## Computed mean nearest-neighbour distances across crystals that contain nitrogen

Calculated with PET-MAD-S 1.6+D3(BJ) in UPET, the mean nearest-neighbour distances of 11 crystals that contain nitrogen are collected in the table below. The mean atomic mass column is derived from each formula rather than computed.

```
crystal      structure  mean nearest-neighbour distance (Å)  mean atomic mass (u)
NaH4C3N3O4         P-1                               1.2093                    11
H2C9S2N2Cl2        P-1                               1.3691                    16
B2PN            Pmc2_1                               1.6960                    17
Al5GaN6           P31m                               1.8867                    24
Sc3AlN4           Cmmm                               2.1538                    27
InB2N3            P3m1                               1.6191                    30
SiGeN2             R3m                               1.8130                    32
Ti4AlN3       P6_3/mmc                               2.1698                    33
ScAl2InN4        I-4m2                               2.0260                    34
GaN          rock salt                               2.1027                    42
AlBSbN           P-6m2                               1.9934                    43
```

The largest mean nearest-neighbour distance in the table belongs to Ti4AlN3, at 2.1698 Å, and the smallest to NaH4C3N3O4, at 1.2093 Å. In most pairs, the crystal with the larger mean nearest-neighbour distance also has the higher mean atomic mass.

The tendency fails for Sc3AlN4 and AlBSbN. Although Sc3AlN4 has the larger mean nearest-neighbour distance, 2.1538 Å against 1.9934 Å, its mean atomic mass of 27 u is lower than the 43 u of AlBSbN. Likewise, the mean nearest-neighbour distance of Al5GaN6 is larger than that of InB2N3, 1.8867 Å against 1.6191 Å, yet the mean atomic mass of Al5GaN6 is lower, 24 u against 30 u.